Results for crystals that contain iron: maximum atomic spin moments

We consider 11 crystals that contain iron. Their maximum atomic spin moments were computed in VASP at the r2SCAN level and are listed below. The crystal structures had been relaxed beforehand with PBE+U. One column differs in kind. The mean atomic mass follows from the formula and is not a calculated result.

```json
[
  {"crystal": "FePtGe2O6", "structure": "Cmmm", "mean atomic mass (u)": 49, "max. spin moment of an atom (μB)": 3.64},
  {"crystal": "TaFeCuO4", "structure": "P4_322", "mean atomic mass (u)": 52, "max. spin moment of an atom (μB)": 3.65},
  {"crystal": "HfNb2FeO8", "structure": "P2", "mean atomic mass (u)": 46, "max. spin moment of an atom (μB)": 3.65},
  {"crystal": "NbFe6Pb4O16", "structure": "C2", "mean atomic mass (u)": 56, "max. spin moment of an atom (μB)": 3.81},
  {"crystal": "RbLi2FeO3", "structure": "Cmcm", "mean atomic mass (u)": 29, "max. spin moment of an atom (μB)": 3.85},
  {"crystal": "LiMn4Fe3O12", "structure": "Im-3", "mean atomic mass (u)": 29, "max. spin moment of an atom (μB)": 4.01},
  {"crystal": "Ca4Fe7Ni2O17", "structure": "P1", "mean atomic mass (u)": 31, "max. spin moment of an atom (μB)": 4.03},
  {"crystal": "RbNb2FeO7", "structure": "Pmc2_1", "mean atomic mass (u)": 40, "max. spin moment of an atom (μB)": 4.05},
  {"crystal": "Ba3YFeO6", "structure": "R-3c", "mean atomic mass (u)": 59, "max. spin moment of an atom (μB)": 4.06},
  {"crystal": "NbFeNi2O6", "structure": "R3", "mean atomic mass (u)": 36, "max. spin moment of an atom (μB)": 4.08},
  {"crystal": "V2Fe7Pb4O17", "structure": "P1", "mean atomic mass (u)": 53, "max. spin moment of an atom (μB)": 4.09}
]
```

The maximum atomic spin moment spans a range from 3.64 μB for FePtGe2O6 to 4.09 μB for V2Fe7Pb4O17. The table gives no sign of a clear link between the maximum atomic spin moment and the mean atomic mass. Take RbNb2FeO7, with a maximum atomic spin moment of 4.05 μB, and Ba3YFeO6, with 4.06 μB. The two are close. The mean atomic mass, at 40 u and 59 u, is not.

The results say nothing about whether every crystal here can be made. Several may exist only on paper.